## Table of minimum direct gap and ionisation energy for films with (0001) faces

Listed below are 12 films with (0001) faces with their minimum direct gap and ionisation energy. The values were calculated in VASP at the HSE06 level. All crystals were taken in structures that had already been relaxed with PBE.

| crystal | crystal structure | film | minimum direct gap (eV) | ionisation energy (eV) |
|---|---|---|---|---|
| Ge(0001) | P6_3/mmc | 10.1 Å, H-capped | 0.767 | 4.7 |
| K3P(0001) | P6_3/mmc | 10.1 Å | 0.811 | 2.4 |
| GeO2(0001) | – | 10 Å, O at the surface | 5.157 | 9.6 |
| Cu3AgO2(0001) | R-3m | 9.2 Å | 2.168 | 6.2 |
| MgO(0001) | P6_3/mmc | 8.5 Å | 4.905 | 6.7 |
| ScAl2N3(0001) | P-3m1 | 12.7 Å | 3.739 | 4.8 |
| Te(0001) | P3_121 | 6.0 Å | 1.243 | 5.9 |
| AlP(0001) | R-3m | 6.6 Å | 3.210 | 6.1 |
| Sn3N4(0001) | P6_3/m | 6.9 Å | 1.204 | 6.6 |
| Al2O3(0001) | R-3c | 8.7 Å | 6.287 | 7.8 |
| Si3N4(0001) | P6_3/m | 7.3 Å | 3.188 | 6.6 |
| Ge3N4(0001) | P6_3/m | 7.8 Å | 1.803 | 6.8 |

- Of the crystals in the table, GeO2(0001) had the highest ionisation energy, at 9.6 eV, and K3P(0001) the lowest, at 2.4 eV.
- The minimum direct gap tended to follow the ionisation energy. Crystals whose ionisation energy was higher generally showed a larger minimum direct gap.
- Sn3N4(0001) and ScAl2N3(0001) went against this. With an ionisation energy of 6.6 eV, Sn3N4(0001) exceeded ScAl2N3(0001), at 4.8 eV, yet the minimum direct gap of Sn3N4(0001) was 1.204 eV and thus smaller than the 3.739 eV of ScAl2N3(0001).
- In the comparison of Ge3N4(0001) with AlP(0001), the tendency was broken as well. The ionisation energy of Ge3N4(0001) was higher than that of AlP(0001) (6.8 eV against 6.1 eV), but its minimum direct gap was smaller (1.803 eV against 3.210 eV).
- Splitting the table into the 4 crystals that contain oxygen and the rest gave mean ionisation energies of 7.6 eV and 5.5 eV.